## Crystals that contain nitrogen: densities of states near the Fermi level

We calculate the densities of states near the Fermi level of 15 crystals that contain nitrogen with PBEsol, using GPAW, and collect the values in the table below. We use crystal structures that were relaxed beforehand with PBE. The column for mean atomic mass comes from the formula alone and not from the calculations.

| crystal | structure | DOS within 0.2 eV of the Fermi level (states/eV per atom) | mean atomic mass (u) |
|---|---|---|---|
| TaN | WC type | 0.036 | 97.48 |
| TaN | wurtzite | 0.215 | 97.48 |
| TaVN | P4/nmm | 0.491 | 81.97 |
| VW2N3 | R32 | 0.547 | 76.77 |
| Ga4As3N | Cmmm | 0.448 | 64.71 |
| RbInCuN2 | P-4m2 | 0.903 | 58.37 |
| Ta2V3CN4 | P3m1 | 0.366 | 58.28 |
| MoN | I4/mmm | 0.498 | 54.98 |
| InBAsN | R3m | 0.047 | 53.64 |
| NbN | wurtzite | 0.295 | 53.46 |
| TiMoN | I4_1md | 0.868 | 52.61 |
| Zr2NbCN2 | P-3m1 | 0.329 | 52.56 |
| AlGaAsN | R3m | 0.149 | 46.41 |
| Ga2PN | R3m | 0.078 | 46.11 |
| AlMoN2 | P6_3/mmc | 0.311 | 37.74 |

The density of states near the Fermi level is highest for RbInCuN2, at 0.903 states/eV per atom, and lowest for TaN (WC type), at 0.036 states/eV per atom. Across the table, the mean atomic mass gives no clear indication of the density of states near the Fermi level. Although NbN and TiMoN share almost the same mean atomic mass (53.46 u and 52.61 u), their density of states near the Fermi level is clearly different, 0.295 states/eV per atom and 0.868 states/eV per atom.